### Crystals that contain tantalum: density and mean nearest-neighbour distance

This table lists density and mean nearest-neighbour distance for 9 crystals that contain tantalum, all calculated with PBEsol in CP2K.

\begin{tabular}{lrrr}
\hline
crystal & structure & density (g/cm³) & mean nearest-neighbour distance (Å) \\
\hline
TaPt3 & Cu3Au type & 20.617 & 2.7943 \\
Ta2C & CdI2 type & 15.200 & 2.1775 \\
Ta3SbN4O4 & Cm & 7.958 & 1.9398 \\
TiTaCo3Ru3 & P4mm & 11.578 & 2.5610 \\
TaVBi2O10 & Amm2 & 5.503 & 1.8939 \\
TaVO5 & I4mm & 4.391 & 1.8005 \\
TiTaN2 & R-3m & 10.763 & 2.1394 \\
TaAlRu2 & P4/mmm & 11.753 & 2.6542 \\
TaVWN3 & Amm2 & 13.059 & 2.1362 \\
\hline
\end{tabular}

The highest density in the table belongs to TaPt3, at 20.617 g/cm³, and the lowest to TaVO5, at 4.391 g/cm³. Roughly speaking, crystals with a higher density tend to have a larger mean nearest-neighbour distance too. Ta2C and TaAlRu2 don't follow the trend. The density of Ta2C is 15.200 g/cm³, that of TaAlRu2 11.753 g/cm³, yet Ta2C has the smaller mean nearest-neighbour distance: 2.1775 Å against 2.6542 Å. Of the crystals listed, 3 contain oxygen. Their density averages 5.951 g/cm³, against 13.828 g/cm³ for the remaining ones.